**Crystals that contain lead compared by density, minimum optical phonon frequency, Debye temperature and bulk modulus**

Below are 15 crystals that contain lead. For each, density, minimum optical phonon frequency, Debye temperature and bulk modulus were computed with PET-OMAD-S in UPET.

```json
[
  {"crystal": "PbAs2O6", "structure": "P-31m", "density (g/cm³)": 6.448, "min. optical phonon at Γ (cm⁻¹)": 81, "elastic Debye temperature (K)": 411.2, "bulk modulus (GPa)": 117.18},
  {"crystal": "SiGePbC", "structure": "R3m", "density (g/cm³)": 6.747, "min. optical phonon at Γ (cm⁻¹)": 74, "elastic Debye temperature (K)": 297.9, "bulk modulus (GPa)": 78.39},
  {"crystal": "SiGe2Pb", "structure": "P-4m2", "density (g/cm³)": 6.092, "min. optical phonon at Γ (cm⁻¹)": 50, "elastic Debye temperature (K)": 225.3, "bulk modulus (GPa)": 54.50},
  {"crystal": "ZnPbAsP", "structure": "I2_12_12_1", "density (g/cm³)": 6.330, "min. optical phonon at Γ (cm⁻¹)": 41, "elastic Debye temperature (K)": 211.4, "bulk modulus (GPa)": 56.81},
  {"crystal": "MgPb4Se2S3", "structure": "Cm", "density (g/cm³)": 7.300, "min. optical phonon at Γ (cm⁻¹)": 39, "elastic Debye temperature (K)": 214.5, "bulk modulus (GPa)": 48.48},
  {"crystal": "CdPbSe2", "structure": "Cm", "density (g/cm³)": 7.868, "min. optical phonon at Γ (cm⁻¹)": 38, "elastic Debye temperature (K)": 194.6, "bulk modulus (GPa)": 56.93},
  {"crystal": "SnPbSe2", "structure": "R-3m", "density (g/cm³)": 7.335, "min. optical phonon at Γ (cm⁻¹)": 35, "elastic Debye temperature (K)": 191.9, "bulk modulus (GPa)": 46.40},
  {"crystal": "Li4Ag2PbBi", "structure": "R3m", "density (g/cm³)": 7.370, "min. optical phonon at Γ (cm⁻¹)": 34, "elastic Debye temperature (K)": 180.5, "bulk modulus (GPa)": 43.54},
  {"crystal": "GePb2C", "structure": "Pmn2_1", "density (g/cm³)": 8.595, "min. optical phonon at Γ (cm⁻¹)": 30, "elastic Debye temperature (K)": 191.9, "bulk modulus (GPa)": 56.04},
  {"crystal": "WPbSe4", "structure": "I4_1/a", "density (g/cm³)": 7.017, "min. optical phonon at Γ (cm⁻¹)": 26, "elastic Debye temperature (K)": 129.9, "bulk modulus (GPa)": 36.90},
  {"crystal": "Ge2Pb", "structure": "P-3m1", "density (g/cm³)": 6.828, "min. optical phonon at Γ (cm⁻¹)": 25, "elastic Debye temperature (K)": 187.1, "bulk modulus (GPa)": 45.93},
  {"crystal": "LaAgPb2", "structure": "P4/nmm", "density (g/cm³)": 10.274, "min. optical phonon at Γ (cm⁻¹)": 25, "elastic Debye temperature (K)": 155.0, "bulk modulus (GPa)": 51.42},
  {"crystal": "HgPbTeS", "structure": "P4/mmm", "density (g/cm³)": 8.745, "min. optical phonon at Γ (cm⁻¹)": -67, "elastic Debye temperature (K)": 165.4, "bulk modulus (GPa)": 50.50},
  {"crystal": "Nb2PbO6", "structure": "P-31m", "density (g/cm³)": 6.322, "min. optical phonon at Γ (cm⁻¹)": -74, "elastic Debye temperature (K)": 339.5, "bulk modulus (GPa)": 93.61},
  {"crystal": "Si3Pb3N8", "structure": "P-6", "density (g/cm³)": 7.119, "min. optical phonon at Γ (cm⁻¹)": -139, "elastic Debye temperature (K)": 410.7, "bulk modulus (GPa)": 113.21}
]
```

The Debye temperature ranges from 129.9 K for WPbSe4 to 411.2 K for PbAs2O6. Bulk modulus and Debye temperature go together, as a rule. A higher bulk modulus mostly comes with a higher Debye temperature. Compare GePb2C with MgPb4Se2S3. The bulk modulus is 56.04 GPa for GePb2C and 48.48 GPa for MgPb4Se2S3. The Debye temperature is 191.9 K and 214.5 K. So GePb2C has the higher bulk modulus and yet the lower Debye temperature. A minus sign on a frequency means the frequency is imaginary. The structure is then unstable in this form.